# Calculated density, volume per atom and band gap of crystals that contain oxygen

Each of the 14 crystals that contain oxygen in the table has its density, volume per atom and band gap from a calculation with LDA, run in VASP.

```
crystal       structure  density (g/cm³)  volume per atom (Å³)  band gap (eV)
ZrTeO             P2_13              7.3                  17.8           0.98
BaSrZrHfO6        F-43m              7.0                  13.9           3.36
LaScO3             C2/m              5.5                  13.9           3.07
NaHf2BiO6         Fm-3m              8.6                  13.2           1.00
MgHfO3             P4mm              6.4                  13.1           1.97
GaInGeO4            R3m              6.0                  12.6           0.76
CoHgPd2O4          C2/m              9.0                  12.3           0.00
Cr2WMoPb4O12     I4/mmm              9.9                  11.8           0.00
CuO            P4_2/mnm              5.9                  11.2           0.00
La2AlFeO6         Fm-3m              7.2                  10.5           0.00
Ir3RuO8            C2/m             10.8                  10.3           0.00
KLi4NbO5            P-1              3.5                  10.3           4.06
Cu4WO4           I4/mmm              9.0                  10.3           0.23
Mg2ZnO3          P2_1/m              4.9                   9.1           3.32
```

Crystals with a larger band gap mostly have a lower density. Compare NaHf2BiO6 with CuO: a larger band gap for NaHf2BiO6 (1.00 eV against 0.00 eV) comes with a higher density (8.6 g/cm³ against 5.9 g/cm³).